# Reading a table of formation energy and band gap for crystals that contain oxygen

We calculated the formation energy and band gap of 14 crystals that contain oxygen with PBEsol, running the calculations in Quantum ESPRESSO. The table gathers the results. The mean atomic mass is listed for convenience. It is taken from the formula, not from the calculations.

```
crystal             formation energy (eV/atom)  band gap (eV)  mean atomic mass (u)
MnZnO2 (P-6m2)                           -1.29          0.000                    38
W2S5O (I4/mmm)                           -0.35          0.000                    68
FeBO3 (R-3c)                             -1.87          0.000                    23
Si6O (P-31c)                              0.09          0.000                    26
Ga4CdCuO8 (F-43m)                        -1.59          0.000                    42
Ir3RuO8 (Immm)                           -0.95          0.000                    67
ZnGaTlO4 (R3m)                           -1.37          0.419                    58
Ca2Mn3O8 (C2/m)                          -2.29          0.852                    29
LiGaO2 (Imma)                            -1.96          0.890                    27
Na2MnO3 (C2/m)                           -1.76          1.286                    25
Al2Ga2Bi2O9 (Pbam)                       -2.11          2.633                    50
Mg2ZnBe2O5 (Imm2)                        -2.39          3.028                    21
GaHO2 (Pnma)                             -1.67          3.610                    26
LiInSi2O6 (C2/c)                         -2.51          3.784                    27
```

As a rough rule, crystals with a larger band gap tend to have a lower formation energy. The trend breaks for GaHO2 and Ca2Mn3O8: GaHO2 has a larger band gap (3.610 eV, against 0.852 eV for Ca2Mn3O8), but the formation energy of GaHO2 is higher, at -1.67 eV/atom against -2.29 eV/atom. Keep in mind that such calculations cannot show whether every one of these crystals can be made, and some are known only on paper.